### Mean nearest-neighbour distance and formation energy across crystals that contain tungsten

For this table we took 14 crystals that contain tungsten and ran PBEsol calculations in SIESTA to get their mean nearest-neighbour distance and formation energy.

| crystal | structure | mean nearest-neighbour distance (Å) | formation energy (eV/atom) |
|---|---|---|---|
| W2MoSi3Ge3 | C2 | 2.6060 | -0.1820 |
| ZrWO5 | I4mm | 1.8718 | -2.6113 |
| Al10WMo | P312 | 2.7400 | -0.1951 |
| CaMgW2Se8 | I-4 | 2.4285 | -0.4668 |
| W2MoGe6 | C222 | 2.6506 | 0.0103 |
| WSnO5 | Amm2 | 1.9117 | -1.8557 |
| W3Mo5 | C2 | 2.7174 | -0.0032 |
| WMoO6 | Pmma | 1.8225 | -2.1853 |
| Rb2WCl6 | Fm-3m | 2.6153 | -1.5380 |
| AlWS4 | Cmmm | 2.3512 | -0.7476 |
| WMoO6 | Cmm2 | 1.7851 | -2.2012 |
| WSe3 | P-1 | 2.4063 | -0.0529 |
| NbW3O8 | P2/m | 1.9776 | -2.1596 |
| CrWN2 | P3m1 | 2.0785 | -0.7731 |

For formation energy, the range ran from -2.6113 eV/atom for ZrWO5 up to 0.0103 eV/atom for W2MoGe6. There was a rough trend: a higher formation energy tended to come with a larger mean nearest-neighbour distance. An exception we marked was WSe3. Its formation energy of -0.0529 eV/atom was higher than the -1.5380 eV/atom of Rb2WCl6, but its mean nearest-neighbour distance of 2.4063 Å came out smaller than the 2.6153 Å of Rb2WCl6.